The table below gives the mean nearest-neighbour distance, band gap and electron affinity of 8 sheets that contain bromine, all calculated with LDA in the unnamed code.

\begin{tabular}{lrrr}
\hline
crystal & mean nearest-neighbour distance (Å) & band gap (eV) & electron affinity (eV) \\
\hline
MgZnBr4 & 2.59 & 3.5 & 3.75 \\
MgCdBr4 & 2.66 & 3.4 & 3.82 \\
Pb4I7Br & 3.11 & 2.4 & 4.08 \\
PbIBr & 3.05 & 2.2 & 4.30 \\
PbBr2 & 2.99 & 2.6 & 4.46 \\
MgMnBr4 & 2.62 & 1.2 & 4.69 \\
MnBr2 & 2.62 & 0.8 & 4.89 \\
NiBr2 & 2.46 & 0.3 & 5.38 \\
\hline
\end{tabular}

A larger electron affinity generally goes with a smaller band gap in this table, with some exceptions. Compared with Pb4I7Br, PbBr2 has the larger electron affinity (4.46 eV against 4.08 eV) and yet the larger band gap (2.6 eV against 2.4 eV). No crystal in the table exceeds the electron affinity of NiBr2, which is 5.38 eV, and none falls below that of MgZnBr4, which is 3.75 eV. The 3 crystals that contain magnesium have a mean electron affinity of 4.09 eV, against 4.62 eV for the others.